# Calculated layer spacing, minimum direct gap and energy above the bulk of sheets that contain tin

Below are 13 sheets that contain tin with their layer spacing, minimum direct gap and energy above the bulk. Each value was computed in VASP at the PBE+D3(BJ) level.

| crystal | form | layer spacing (Å) | minimum direct gap (eV) | energy above the bulk (J/m²) |
|---|---|---|---|---|
| BeSnS2 | 4 layers | 4.4031 | 2.13 | 0.47 |
| Sn5Se7S3 | 2 layers | 5.9917 | 0.74 | 0.37 |
| HfSn3Se8 | 2 layers | 6.0721 | 0.35 | 0.38 |
| ZrPtSn2Se8 | 2 layers | 6.0114 | 0.44 | 0.38 |
| TiSn2S6 | 2 layers | 5.7520 | 0.92 | 0.37 |
| PtSnSe3S | 2 layers | 5.4309 | 1.04 | 0.51 |
| GeSn2Se4S2 | 2 layers | 5.8958 | 0.29 | 0.37 |
| CdSn3O4 | 2 layers | 4.6286 | 0.71 | 0.66 |
| BaSnF4 | 2 layers | 10.8625 | 3.43 | 0.28 |
| Sn3SeS5 | 3 layers | 5.9044 | 1.28 | 0.35 |
| GeSn3Se7S | 2 layers | 5.9838 | 0.43 | 0.37 |
| Pt3SnSe6S2 | 2 layers | 5.2951 | 0.89 | 0.53 |
| Zr2HfSnS8 | 2 layers | 5.8057 | 1.16 | 0.40 |

In most cases, where the energy above the bulk is higher, the layer spacing is smaller. Not all pairs follow the trend. HfSn3Se8 has a higher energy above the bulk than Sn3SeS5 (0.38 J/m² vs. 0.35 J/m²). Its layer spacing is larger, though: 6.0721 Å vs. 5.9044 Å. Of all entries, CdSn3O4 shows the highest energy above the bulk, 0.66 J/m². At the other end is BaSnF4, with 0.28 J/m².